Table: gap between filled and empty levels and maximum atomic spin moment for antimony-doped crystals that contain oxygen

Below are the gap between filled and empty levels and maximum atomic spin moment of 7 antimony-doped crystals that contain oxygen. None of these numbers comes from experiment. They were all calculated in VASP 6.6.1 at the r2SCAN level.

\begin{tabular}{lrrrr}
\hline
crystal & crystal structure & defect & gap between filled and empty levels (eV) & max. spin moment of an atom (μB) \\
\hline
NaTi2BiO6 & R3 & Sb-doped, cell of 40 atoms & 0.000 & 0.23 \\
Mg2SiO4 & Cmc2\_1 & Sb-doped, cell of 42 atoms & 0.623 & 0.25 \\
Zr2HfTiO8 & C222 & Sb-doped, cell of 36 atoms & 0.278 & 0.22 \\
Ta2VO6 & P4\_2/mnm & Sb-doped, cell of 36 atoms & 0.000 & 2.24 \\
SnSiO4 & C222\_1 & Sb-doped, cell of 24 atoms & 1.001 & 0.23 \\
MgSiO3 & R-3 & Sb-doped, cell of 40 atoms & 0.763 & 0.27 \\
SiGeN2O & Cm & Sb-doped, cell of 35 atoms & 0.924 & 0.23 \\
\hline
\end{tabular}

Look at the maximum atomic spin moment and gap between filled and empty levels columns side by side. No clear trend appears in this set. Now group the crystals. Take the 4 that contain silicon. Their gap between filled and empty levels averages 0.828 eV. For the rest, the average is 0.093 eV.